## Point defects in crystals that contain tellurium compared by outward shift of the neighbours and maximum shift of a host atom

Listed below are outward shift of the neighbours and maximum shift of a host atom of 12 point defects in crystals that contain tellurium. Every value was calculated with PBE+D3(BJ) using VASP.

<table>
<tr><th>crystal</th><th>crystal structure</th><th>defect</th><th>mean outward shift of neighbours (Å)</th><th>max. shift of a host atom (Å)</th></tr>
<tr><td>BiTe</td><td>P-3m1</td><td>Bi vacancy (site 3 of 3), cell of 35 atoms</td><td>−0.381</td><td>0.393</td></tr>
<tr><td>Sb2Te3</td><td>R-3m</td><td>Te vacancy (3-fold site), −1% biaxial strain in the (0001) plane, cell of 34 atoms</td><td>−0.205</td><td>0.221</td></tr>
<tr><td>PbBi4Te7</td><td>P-3m1</td><td>Bi vacancy (site 2 of 2), cell of 35 atoms</td><td>−0.085</td><td>0.225</td></tr>
<tr><td>In4TeSeS2</td><td>P3m1</td><td>In-on-Se antisite, cell of 32 atoms</td><td>−0.059</td><td>0.178</td></tr>
<tr><td>ZrHf2TeS5</td><td>P3m1</td><td>Zr vacancy, cell of 35 atoms</td><td>−0.035</td><td>1.535</td></tr>
<tr><td>Sb4Te3Se3</td><td>Cm</td><td>Sb vacancy (site 3 of 4), cell of 29 atoms</td><td>−0.026</td><td>0.229</td></tr>
<tr><td>MnBi2Te4</td><td>R-3m</td><td>Mn vacancy, cell of 27 atoms</td><td>0.001</td><td>0.257</td></tr>
<tr><td>VMoTe2S2</td><td>P3m1</td><td>Mo-on-V antisite, cell of 24 atoms</td><td>0.048</td><td>0.048</td></tr>
<tr><td>BiSb3Te6</td><td>Cm</td><td>Bi-on-Sb antisite (site 3 of 3), cell of 30 atoms</td><td>0.050</td><td>0.067</td></tr>
<tr><td>As2Te3</td><td>C2/m</td><td>Te vacancy (site 1 of 3), cell of 29 atoms</td><td>0.052</td><td>0.105</td></tr>
<tr><td>InSbTe2Se</td><td>R3m</td><td>Te-on-In antisite, cell of 35 atoms</td><td>0.076</td><td>0.101</td></tr>
<tr><td>Sb3AsTe3Se3</td><td>Cm</td><td>Te-on-Se antisite (next to 3 As and 3 Sb), cell of 30 atoms</td><td>0.076</td><td>0.092</td></tr>
</table>

At the top of the range, the Zr vacancy in ZrHf2TeS5 reaches a maximum shift of a host atom of 1.535 Å. At the bottom stands the Mo-on-V antisite in VMoTe2S2 with 0.048 Å. Crystals with a larger maximum shift of a host atom mostly have a smaller outward shift of the neighbours, though not without exceptions.

Against the trend, the outward shift of the neighbours of the Zr vacancy in ZrHf2TeS5 (−0.035 Å) is larger than that of the Te vacancy in Sb2Te3 (−0.205 Å), even though the maximum shift of a host atom of the Zr vacancy in ZrHf2TeS5 is larger, 1.535 Å against 0.221 Å. Taking the 3 crystals that contain sulfur as one group, their mean maximum shift of a host atom is 0.587 Å, against 0.188 Å for the rest.